For 14 crystals of space group R3m, the Debye temperature and elastic constant C12 were calculated with PBEsol, using VASP 6.6.1, and are given in the following table.

<table>
<tr><th>crystal</th><th>elastic Debye temperature (K)</th><th>C12 (GPa)</th></tr>
<tr><td>BeCd3SeS3</td><td>258.9</td><td>48.77</td></tr>
<tr><td>In2AsP</td><td>260.5</td><td>41.93</td></tr>
<tr><td>MgCd3Te2S2</td><td>187.1</td><td>37.18</td></tr>
<tr><td>InAsO3</td><td>288.8</td><td>104.80</td></tr>
<tr><td>K2BrClO6</td><td>263.1</td><td>13.40</td></tr>
<tr><td>ZrNbC</td><td>333.1</td><td>115.65</td></tr>
<tr><td>Mg2BeCd2Te5</td><td>180.1</td><td>30.58</td></tr>
<tr><td>ZnHgTeS</td><td>196.3</td><td>39.98</td></tr>
<tr><td>In5As2P3</td><td>268.8</td><td>42.31</td></tr>
<tr><td>Zn5Te4Se</td><td>231.1</td><td>35.88</td></tr>
<tr><td>AlGa3P3N</td><td>469.1</td><td>60.64</td></tr>
<tr><td>MgS</td><td>350.1</td><td>49.84</td></tr>
<tr><td>ZnAlAsS</td><td>367.9</td><td>47.00</td></tr>
<tr><td>GaInAsP</td><td>309.7</td><td>42.52</td></tr>
</table>

The Debye temperature ranges from 180.1 K for Mg2BeCd2Te5 to 469.1 K for AlGa3P3N. A higher elastic constant C12 goes, as a rule, with a higher Debye temperature. The tendency does not hold for InAsO3 and ZnAlAsS. With an elastic constant C12 of 104.80 GPa, InAsO3 exceeds ZnAlAsS (47.00 GPa), but the Debye temperature of InAsO3, 288.8 K, is lower than that of ZnAlAsS, 367.9 K. Of the crystals listed, 4 contain tellurium. Their mean Debye temperature is 198.7 K, while that of the others is 317.0 K.